Calculated mean nearest-neighbour distance and maximum atomic spin moment are given for 14 crystals of three elements. The calculations were done with PBEsol in VASP.

```
crystal    structure  mean nearest-neighbour distance (Å)  max. spin moment of an atom (μB)
ZnNi2O4       spinel                                1.939                             0.748
InFeO3      P6_3/mmc                                1.960                             2.446
Fe3NiO         Pm-3m                                2.027                             2.355
SrRuO3        I4/mcm                                2.086                             1.094
Na2MnN2        P-3m1                                2.126                             2.611
MnCoSi          Pnma                                2.309                             2.733
Fe3NiPt         P4mm                                2.495                             2.772
FeNi2Ge       P4/mmm                                2.497                             2.069
CoCu2Ag         Pmm2                                2.529                             1.509
Fe3Co3Pt2       Pmmm                                2.549                             2.706
Mn3Ni2Pt3       P4mm                                2.564                             3.221
Cs2IrCl6       Fm-3m                                2.604                             0.597
MnCoPt6         Pmm2                                2.689                             3.557
CsFeSb        P4/nmm                                2.919                             2.208
```

Of all entries, the mean nearest-neighbour distance of CsFeSb is largest (2.919 Å). That of ZnNi2O4 is smallest (1.939 Å). In this table, no clear relation is seen between maximum atomic spin moment and mean nearest-neighbour distance.